# Calculated maximum atomic spin moment and distance to the site's neighbours of point defects in crystals that contain nickel

This table covers 10 point defects in crystals that contain nickel. For each crystal it gives the maximum atomic spin moment and distance to the site's neighbours. The values come from calculations with PBEsol in the unnamed code.

```json
[
  {"crystal": "GeNi2O4", "crystal structure": "spinel", "defect": "In-doped, cell of 28 atoms", "max. spin moment of an atom (μB)": 1.542, "mean distance to neighbours (Å)": 2.1444},
  {"crystal": "Fe3NiPdPt", "crystal structure": "Amm2", "defect": "Co-doped, cell of 36 atoms", "max. spin moment of an atom (μB)": 2.875, "mean distance to neighbours (Å)": 2.6049},
  {"crystal": "Fe3Ni13", "crystal structure": "P-6m2", "defect": "Au-doped, cell of 48 atoms", "max. spin moment of an atom (μB)": 2.846, "mean distance to neighbours (Å)": 2.5455},
  {"crystal": "FeCo3Ni3Ge", "crystal structure": "P4mm", "defect": "Mn-doped, cell of 32 atoms", "max. spin moment of an atom (μB)": 2.532, "mean distance to neighbours (Å)": 2.4623},
  {"crystal": "Ni", "crystal structure": "fcc", "defect": "6.25% W", "max. spin moment of an atom (μB)": 0.416, "mean distance to neighbours (Å)": 2.4820},
  {"crystal": "NiSnF6", "crystal structure": "R-3", "defect": "In-doped, cell of 32 atoms", "max. spin moment of an atom (μB)": 1.831, "mean distance to neighbours (Å)": 2.0821},
  {"crystal": "SrNi4O8", "crystal structure": "R-3m", "defect": "6.25% Co", "max. spin moment of an atom (μB)": 1.034, "mean distance to neighbours (Å)": 1.8810},
  {"crystal": "CoNiPt2", "crystal structure": "Cmmm", "defect": "25% Fe", "max. spin moment of an atom (μB)": 3.010, "mean distance to neighbours (Å)": 2.6416},
  {"crystal": "Fe5Ni4Pt", "crystal structure": "P4/mmm", "defect": "20% Mn", "max. spin moment of an atom (μB)": 2.941, "mean distance to neighbours (Å)": 2.5235},
  {"crystal": "MnNiP", "crystal structure": "P-62m", "defect": "16.7% Pt", "max. spin moment of an atom (μB)": 2.234, "mean distance to neighbours (Å)": 2.3524}
]
```

Crystals with a larger maximum atomic spin moment mostly have a larger distance to the site's neighbours as well. Not every pair follows the trend. For In-doped NiSnF6, the maximum atomic spin moment is 1.831 μB and the distance to the site's neighbours is 2.0821 Å. For Ni with 6.25% W, they are 0.416 μB and 2.4820 Å. So In-doped NiSnF6 has the larger maximum atomic spin moment but the smaller distance to the site's neighbours.

Take the 3 crystals that contain platinum. Their distances to the site's neighbours average 2.5900 Å. The remaining crystals average 2.2785 Å. The distance to the site's neighbours ranges from 1.8810 Å for SrNi4O8 with 6.25% Co to 2.6416 Å for CoNiPt2 with 25% Fe.